### Films with (001) faces: electron affinity, ionisation energy and band gap

For 6 films with (001) faces, the electron affinity, ionisation energy and band gap were calculated in VASP at the TPSS level and are listed in the table. Structure relaxation was done earlier, with PBE.

```
crystal      crystal structure                    film  electron affinity (eV)  ionisation energy (eV)  band gap (eV)
ScAlN2(001)                  –  9 Å, Al at the surface                     4.8                    5.36            0.6
TiO2(001)               rutile                   7.4 Å                     4.0                    5.65            1.6
ZrTiO4(001)                  –   8 Å, O at the surface                     3.6                    6.18            2.6
ZrO2(001)             I4_1/amd                  16.2 Å                     2.7                    5.90            3.2
LaNbO4(001)             I4_1/a                   5.9 Å                     2.5                    6.81            4.3
KF(001)              rock salt                  10.8 Å                     0.6                    5.98            5.3
```

The largest band gap in the table belongs to KF(001) (5.3 eV), the smallest to ScAlN2(001) (0.6 eV). Ranking the crystals by electron affinity gives the reverse sequence of ranking them by band gap.